We calculated formation energy, maximum zone-centre phonon frequency without LO shift and minimum optical phonon frequency for 7 crystals that contain indium with PET-OMat-S, using UPET. The table gives the results.

| crystal | structure | formation energy (eV/atom) | max. phonon at Γ, no LO shift (cm⁻¹) | min. optical phonon at Γ (cm⁻¹) |
|---|---|---|---|---|
| In2CuAg3Sn2 | Pm | 0.02 | 150.0 | 38 |
| In3Ag2Au3Pd4 | P-3m1 | -0.30 | 152.6 | 29 |
| AlInPt | half-Heusler | -0.60 | 199.5 | 154 |
| GaIn3As4 | R3m | -0.24 | 234.4 | 36 |
| MgIn2Si2 | P4mm | 0.36 | 359.0 | -28 |
| In2PN | P3m1 | 0.07 | 457.6 | 56 |
| Al2In2BN5 | R3m | -0.43 | 1093.6 | -130 |

Across these crystals, the maximum zone-centre phonon frequency without LO shift gives no clear indication of the formation energy. MgIn2Si2 has the highest formation energy in the table, 0.36 eV/atom. The lowest formation energy, -0.60 eV/atom, belongs to AlInPt.

The phonon frequencies below include negative values for imaginary modes. These indicate that the structure is not stable in this form.